### Transverse speed of sound and longitudinal speed of sound in crystals of four elements

With MACE-MPA-0 in MACE 0.3.16, we calculate the transverse speed of sound and longitudinal speed of sound of 18 crystals of four elements and list them below.

| crystal | transverse speed of sound (km/s) | longitudinal speed of sound (km/s) |
|---|---|---|
| Ti2NbCN2 (P3m1) | 5.1 | 8.917 |
| Li4Mg4AsP3 (P-43m) | 4.1 | 7.053 |
| Ta2Nb3C2N3 (Amm2) | 3.5 | 6.951 |
| MnCoNi2B2 (Fmm2) | 3.7 | 6.533 |
| Ti12AlIn3N4 (Im-3m) | 3.7 | 6.393 |
| GaB3SbP3 (R3m) | 3.1 | 6.158 |
| ZrNbSiC (R3m) | 3.2 | 6.143 |
| MnFe2Co3Ni6 (Pmm2) | 3.3 | 6.025 |
| Cd2SiGeO6 (R3) | 3.0 | 6.016 |
| NaLaRu2O6 (Imm2) | 2.5 | 5.887 |
| Al2Ga2SbP3 (Pm) | 3.2 | 5.875 |
| MgZn2Cd3O6 (P3m1) | 2.6 | 5.451 |
| Co3Pd2PtSi3 (Amm2) | 2.7 | 5.440 |
| YTaSiGe (Pmc2_1) | 3.0 | 5.295 |
| Hf2TiSi3O12 (P2) | 2.5 | 4.926 |
| TiSiSnO6 (P1) | 2.1 | 3.610 |
| Ba2SrPbO (P4/mmm) | 2.0 | 3.385 |
| InAgTeSe (Pc) | 1.5 | 3.094 |

The transverse speed of sound ranges from 1.5 km/s for InAgTeSe to 5.1 km/s for Ti2NbCN2. The longitudinal speed of sound and the transverse speed of sound mostly go up together in this table. NaLaRu2O6 and YTaSiGe break the tendency. The longitudinal speed of sound is higher for NaLaRu2O6 (5.887 km/s, against 5.295 km/s), while the transverse speed of sound is lower for NaLaRu2O6 (2.5 km/s, against 3.0 km/s). On average, the transverse speed of sound is 4.1 km/s for the 3 crystals that contain nitrogen and 2.8 km/s for the others.